The table lists the formation energy and minimum optical phonon frequency of 17 crystals of space group P6/mmm. All values were calculated with MACE-MPA-0 in MACE.

| crystal | formation energy (eV/atom) | min. optical phonon at Γ (cm⁻¹) |
|---|---|---|
| VB2 | -0.74 | 443.92 |
| TaB2 | -0.67 | 386.78 |
| ScB2 | -0.86 | 374.66 |
| NbB2 | -0.74 | 354.44 |
| ThCu2 | -0.21 | 109.99 |
| TaCu2 | 0.04 | 86.66 |
| ScCo5 | -0.11 | 84.00 |
| MgGa6Fe6 | -0.19 | 74.36 |
| MnCoSn2 | -0.08 | 67.81 |
| ThCd2 | -0.19 | 63.21 |
| KMg9Co2 | 0.11 | 51.30 |
| TlSb2 | 0.06 | 22.74 |
| SrEuAl6Ru4 | -0.41 | -56.91 |
| CoCu2Ag | 0.54 | -71.09 |
| Cs2Zn3N2O | -0.05 | -113.02 |
| Cs2Zn3SN2 | -0.10 | -142.16 |
| Zn3Tl2TeN2 | 0.12 | -238.23 |

The formation energy and the minimum optical phonon frequency tend to move in opposite directions. A higher formation energy mostly goes with a lower minimum optical phonon frequency. The tendency does not hold for TaCu2 and SrEuAl6Ru4. The formation energy of TaCu2 is higher (0.04 eV/atom, against -0.41 eV/atom for SrEuAl6Ru4). Its minimum optical phonon frequency is higher (86.66 cm⁻¹, against -56.91 cm⁻¹). The largest value of the formation energy is 0.54 eV/atom, for CoCu2Ag. The smallest is -0.86 eV/atom, for ScB2.

If a phonon frequency in the table is negative, read it as imaginary. This means the structure is not stable in this form.